Each row of the table is one of 9 crystals that contain gallium. The effective electron mass and minimum direct gap are given for each. The calculations used GLLB-SC and were run in GPAW. The structures used here were not relaxed with the same method. They had been relaxed with LDA first.

```json
[
  {"crystal": "GaInO3 (P6_3/mmc)", "electron mass (mₑ)": 0.270, "minimum direct gap (eV)": 4.049},
  {"crystal": "GaIn2P3 (Cm)", "electron mass (mₑ)": 0.117, "minimum direct gap (eV)": 1.740},
  {"crystal": "Al3GaSbAs3 (Cm)", "electron mass (mₑ)": 0.304, "minimum direct gap (eV)": 1.801},
  {"crystal": "GaPO4 (P3_121)", "electron mass (mₑ)": 0.537, "minimum direct gap (eV)": 8.290},
  {"crystal": "Ga3AlN4 (P3m1)", "electron mass (mₑ)": 0.236, "minimum direct gap (eV)": 4.027},
  {"crystal": "Ga2O3 (C2/m)", "electron mass (mₑ)": 0.299, "minimum direct gap (eV)": 4.873},
  {"crystal": "Al2GaInO6 (Cm)", "electron mass (mₑ)": 0.364, "minimum direct gap (eV)": 5.163},
  {"crystal": "GaN (wurtzite)", "electron mass (mₑ)": 0.203, "minimum direct gap (eV)": 3.445},
  {"crystal": "Sc2AlGaO6 (P-6m2)", "electron mass (mₑ)": 0.639, "minimum direct gap (eV)": 6.115}
]
```

For GaPO4 the minimum direct gap is 8.290 eV. No crystal in the table goes above that. For GaIn2P3 it is 1.740 eV, and none goes below. A rough rule holds in this set. A larger minimum direct gap tends to come with a larger effective electron mass. Treat it as a tendency only. Not every pair follows the trend. For GaInO3 the minimum direct gap is 4.049 eV and the effective electron mass is 0.270 mₑ. For Al3GaSbAs3 they are 1.801 eV and 0.304 mₑ. So GaInO3 has the larger minimum direct gap, but its effective electron mass is smaller. Now group the crystals. Take the 5 that contain oxygen. Their minimum direct gap averages 5.698 eV. For the rest, the average is 2.753 eV.